# The distance to the site's neighbours, substitution energy and change in volume per atom of point defects in crystals that contain sulfur

This section treats 8 point defects in crystals that contain sulfur. The table gives their distance to the site's neighbours, substitution energy and change in volume per atom, each computed with PET-OMat-S in UPET 0.3.1.

| crystal | crystal structure | defect | mean distance to neighbours (Å) | substitution energy (eV) | change in volume (%) |
|---|---|---|---|---|---|
| MgZnSeS | P3m1 | Sb-doped, cell of 48 atoms | 2.57 | 2.493 | 2.11 |
| Ag4SeS | Amm2 | Sb-doped, cell of 24 atoms | 2.74 | 1.113 | 1.73 |
| Sn2SeS3 | R-3m | As-doped, cell of 24 atoms | 2.72 | 1.460 | 1.09 |
| BaS | rock salt | As-doped, cell of 32 atoms | 3.26 | 2.837 | 1.04 |
| GeSnTeS | R3m | Sb-doped, cell of 28 atoms | 2.78 | 0.676 | -0.73 |
| Pb3SeS2 | P-3m1 | In-doped, cell of 24 atoms | 2.94 | 0.515 | -1.15 |
| CuCSN | R3m | Ni-doped, cell of 32 atoms | 1.85 | 0.564 | -1.20 |
| CuS2 | Pa-3 | Mn-doped, cell of 24 atoms | 2.30 | -1.397 | -1.85 |

A larger change in volume per atom tends to go with a higher substitution energy in this table. Sb-doped Ag4SeS and As-doped BaS depart from the trend. With a change in volume per atom of 1.73 %, Sb-doped Ag4SeS exceeds As-doped BaS (1.04 %), yet the substitution energy of Sb-doped Ag4SeS, 1.113 eV, is lower than that of As-doped BaS, 2.837 eV. The substitution energy spans a range from -1.397 eV for Mn-doped CuS2 to 2.837 eV for As-doped BaS. The calculations treat the defects as neutral and take the pure elements as the source and sink of the exchanged atoms.